We consider here 7 crystals of space group C2/m that contain platinum, whose formation energies were computed with PBE in GPAW 26.7.0 and are listed in the table that follows. It should be borne in mind that the mean atomic mass follows from the formula rather than from the calculations.

| crystal | mean atomic mass (u) | formation energy (eV/atom) |
|---|---|---|
| FeCuPt2O4 | 71.7 | -0.654 |
| TiPt2SnS8 | 67.8 | -0.554 |
| VPt4Mo | 154.5 | -0.458 |
| Fe3Ni2Pt | 80.0 | -0.126 |
| Fe3Ni2AgPt6 | 130.3 | -0.124 |
| CoNi2Pt | 92.8 | -0.031 |
| Au2PdPt12 | 189.4 | 0.012 |

Taken as a whole, the table shows the mean atomic mass increasing with the formation energy, albeit not in every case. The tendency does not hold for CoNi2Pt and VPt4Mo. Although the formation energy of CoNi2Pt is higher (-0.031 eV/atom as against -0.458 eV/atom), its mean atomic mass of 92.8 u is lower than the 154.5 u of VPt4Mo. The extremes of formation energy are found in Au2PdPt12 (0.012 eV/atom) and FeCuPt2O4 (-0.654 eV/atom).